Computed gap between filled and empty levels and change in volume per atom for lutetium-doped crystals that contain oxygen

In this section I turn to 6 lutetium-doped crystals that contain oxygen. Their gap between filled and empty levels and change in volume per atom, as listed below, come from calculations with HSE06 that I carried out in the unnamed plane-wave code.

```
crystal,crystal structure,defect,gap between filled and empty levels (eV),change in volume (%)
BaTiO3,Amm2,"Lu-doped, cell of 40 atoms",0.0,-2.78
CaWO4,I4_1/a,"Lu-doped, cell of 24 atoms",1.1,-3.06
ZrSiO4,I4_1/amd,"Lu-doped, cell of 48 atoms",0.0,1.19
SrSc2O4,Cmcm,"Lu-doped, cell of 42 atoms",4.5,1.12
Y2O3,C2/m,"Lu-doped, cell of 30 atoms",5.6,-0.44
LaAlO3,R-3c,"Lu-doped, cell of 40 atoms",5.8,-0.73
```

The gap between filled and empty levels gives little indication of the change in volume per atom here. The two do not appear to be related in any clear way.